Band gap and mean nearest-neighbour distance for crystals that contain aluminium

Calculations with rev-vdW-DF2 in CP2K 2026.2 provided the band gap and mean nearest-neighbour distance for the 9 crystals that contain aluminium in the following table.

| crystal | structure | band gap (eV) | mean nearest-neighbour distance (Å) |
|---|---|---|---|
| AlBN2 | P-4m2 | 3.1 | 1.70 |
| AlP | zinc blende | 1.7 | 2.38 |
| Al5GaAs3P3 | P3m1 | 1.2 | 2.42 |
| Al2GaAs3 | I-4m2 | 1.1 | 2.48 |
| LaAl8Cu4 | I4/mmm | 0.0 | 2.66 |
| AlBP2 | P-62m | 0.0 | 1.98 |
| Mg2AlIn | P2/m | 0.0 | 3.06 |
| CeYAl4 | F-43m | 0.0 | 2.95 |
| Al2Cu5Ag | R-3m | 0.0 | 2.52 |

At 3.06 Å, the mean nearest-neighbour distance of Mg2AlIn is the largest in the table, while AlBN2 has the smallest, 1.70 Å. There is a tendency for the band gap to be smaller where the mean nearest-neighbour distance is larger. One case against the tendency: Al2GaAs3, with a larger mean nearest-neighbour distance than AlBP2 (2.48 Å against 1.98 Å), has a band gap of 1.1 eV, which is larger than the 0.0 eV of AlBP2.